**Table: substitution energy and maximum atomic spin moment for point defects in crystals that contain sulfur**

This page gives calculated substitution energy and maximum atomic spin moment for 15 point defects in crystals that contain sulfur. The calculations were done in VASP at the rev-vdW-DF2 level.

```
crystal,crystal structure,defect,substitution energy (eV),max. spin moment of an atom (μB)
MnPS3,C2/m,"Co-doped, cell of 30 atoms",1.0,4.1
HfVS4,P-3m1,"Fe-doped, cell of 24 atoms",1.9,2.1
MoSeS,P-6m2,"Fe-doped, cell of 24 atoms",2.2,1.8
HfSnSe2S2,P3m1,"Fe-doped, cell of 24 atoms",0.5,1.6
NbSnS4,P3m1,"V-doped, cell of 24 atoms",0.7,1.6
NbMoSe3S,P3m1,"Fe-doped, cell of 36 atoms",2.1,1.0
VSnSe2S2,P-3m1,"Al-doped, cell of 24 atoms",-1.5,1.0
SnS2,CdI2 type,"V-doped, cell of 27 atoms",-0.5,1.0
NbVSe2S2,P3m1,"Br-doped, cell of 24 atoms",-0.3,0.8
VS2,P6_3/mmc,"Sc-doped, cell of 24 atoms",-0.1,0.7
BiSI,Pnma,"Te-doped, cell of 24 atoms",1.9,0.4
SbSI,Pnma,"Si-doped, cell of 24 atoms",0.8,0.2
GeSnS4,P-3m1,"P-doped, cell of 24 atoms",1.8,0.2
Sn2SeS3,P3m1,"As-doped, cell of 36 atoms",2.0,0.2
VMoS4,P-6m2,"Fe-doped, cell of 24 atoms",1.1,0.0
```

Sorting by substitution energy does not bring the maximum atomic spin moment into any recognisable order. The largest maximum atomic spin moment in the table belongs to Co-doped MnPS3 (4.1 μB), the smallest maximum atomic spin moment to Fe-doped VMoS4 (0.0 μB).